Volume per atom and Fermi velocity across a set of crystals that contain thorium

Here are the volume per atom and Fermi velocity I got for 11 crystals that contain thorium. All values were calculated in VASP with PBEsol.

```
crystal	volume per atom (Å³)	mean Fermi velocity (×10⁵ m/s)
ThS (rock salt)	22.615	6.4
ThP (CsCl type)	21.624	5.2
ThGa2 (P6/mmm)	21.547	4.6
ThRh3 (Cu3Au type)	16.855	4.6
ThPb (P4/mmm)	28.950	4.4
ThGa (CsCl type)	24.323	4.4
ThCu2 (P6/mmm)	18.583	4.2
ThSb (CsCl type)	27.682	4.1
ThAu (Cmcm)	25.129	3.3
ThPt3 (Cu3Au type)	18.266	2.0
ThCo2 (P6/mmm)	17.106	1.4
```

The volume per atom ranged from 16.855 Å³ for ThRh3 up to 28.950 Å³ for ThPb. Plotting the volume per atom against the Fermi velocity for these crystals gave no clear pattern.